Below are the density and volume per atom of 9 crystals that contain silicon. These were computed, not measured. We used PBEsol+D3(BJ) as run in VASP 6.6.1. Unlike the other columns, the mean atomic mass was not computed. It was derived from the formula.

| crystal | structure | density (g/cm³) | mean atomic mass (u) | volume per atom (Å³) |
|---|---|---|---|---|
| SiC | wurtzite | 3.3 | 20 | 10.2 |
| Ni2Si | P6_3/mmc | 7.8 | 48 | 10.3 |
| WSi2 | P6_222 | 10.3 | 80 | 12.9 |
| WSi2 | I4/mmm | 10.2 | 80 | 13.0 |
| SiF | CsCl type | 3.0 | 24 | 13.2 |
| SiO2 | P4_12_12 | 2.5 | 20 | 13.5 |
| TaSi2 | P6_222 | 9.5 | 79 | 13.9 |
| HfIn4SiO6 | C2 | 7.2 | 63 | 14.6 |
| SrAuSi3 | I4mm | 6.7 | 74 | 18.3 |

WSi2 (P6_222) had the highest density in the table, 10.3 g/cm³. SiO2 had the lowest, 2.5 g/cm³. Mean atomic mass and density tended to rise together. A higher mean atomic mass usually came with a higher density. SrAuSi3 went against this. Its mean atomic mass was higher than that of Ni2Si (74 u against 48 u). Yet its density was lower: 6.7 g/cm³ against 7.8 g/cm³. SrAuSi3 was less dense than Ni2Si. This held even though its atoms were heavier. They occupied more space: 18.3 Å³ per atom compared with 10.3 Å³. With density equal to mean atomic mass over volume per atom, that was enough.